Volume per atom and band gap of crystals that contain bismuth

I ran 8 crystals that contain bismuth through VASP 6.6.1 at the PBEsol level. The table gives their volume per atom and band gap. The mean atomic mass is not a result of the runs. It comes from the formula.

```json
[
  {"crystal": "Cs2InBiF6 (Fm-3m)", "volume per atom (Å³)": 22.404, "band gap (eV)": 1.85, "mean atomic mass (u)": 70},
  {"crystal": "RbBiS2 (R-3m)", "volume per atom (Å³)": 28.028, "band gap (eV)": 1.32, "mean atomic mass (u)": 90},
  {"crystal": "ZrFePbBiO6 (Imm2)", "volume per atom (Å³)": 14.021, "band gap (eV)": 0.62, "mean atomic mass (u)": 66},
  {"crystal": "Li6BiSb (R-3m)", "volume per atom (Å³)": 17.706, "band gap (eV)": 0.52, "mean atomic mass (u)": 47},
  {"crystal": "InAu2SnBi2 (R3m)", "volume per atom (Å³)": 26.188, "band gap (eV)": 0.00, "mean atomic mass (u)": 174},
  {"crystal": "Al2In2BiSbAs2 (Pmm2)", "volume per atom (Å³)": 29.167, "band gap (eV)": 0.00, "mean atomic mass (u)": 96},
  {"crystal": "BiTe (rock salt)", "volume per atom (Å³)": 32.694, "band gap (eV)": 0.00, "mean atomic mass (u)": 168},
  {"crystal": "BiSb6As (R3m)", "volume per atom (Å³)": 29.699, "band gap (eV)": 0.00, "mean atomic mass (u)": 127}
]
```

There is a rough inverse trend. A larger band gap mostly comes with a lower mean atomic mass. Li6BiSb and Cs2InBiF6 are a counterexample. With 1.85 eV against 0.52 eV, Cs2InBiF6 has the larger band gap. But its mean atomic mass is higher: 70 u, against 47 u for Li6BiSb.